**Calculated density and volume per atom for crystals that contain niobium**

This entry collects density and volume per atom of 10 crystals that contain niobium, each obtained with LAK in VASP. The calculations cover crystals that may never have been made. They do not show which of them can be prepared.

```
crystal             structure  density (g/cm³)  volume per atom (Å³)
AgNbO3       cubic perovskite            6.478                12.755
Nb12AlAgPt2              P2/m            9.238                18.424
Nb3Pb                   Pm-3n            9.935                20.304
TaNb3Bi4                 Pmm2           11.157                24.103
NbMo                     Cmmm            8.894                17.630
KScNb2O6                I-42m            4.878                12.455
Ba2NbSnO6              P4/mmm            6.599                14.652
NbGe2                  P6_222            7.857                16.777
NbMo                CsCl type            8.991                17.441
Nb6C5                    C2/m            7.326                12.724
```

The volume per atom of TaNb3Bi4, 24.103 Å³, is the largest volume per atom listed, while that of KScNb2O6, 12.455 Å³, is the smallest volume per atom. As a rule, though not strictly, volumes per atom and densities rise together in this table. The tendency does not hold for AgNbO3 and Nb6C5. With a larger volume per atom (12.755 Å³ against 12.724 Å³), AgNbO3 still has a lower density (6.478 g/cm³ against 7.326 g/cm³). Dividing the mean atomic mass by the volume per atom gives the density. For masses in u and volumes in Å³, the factor 1.6605 converts the result to g/cm³.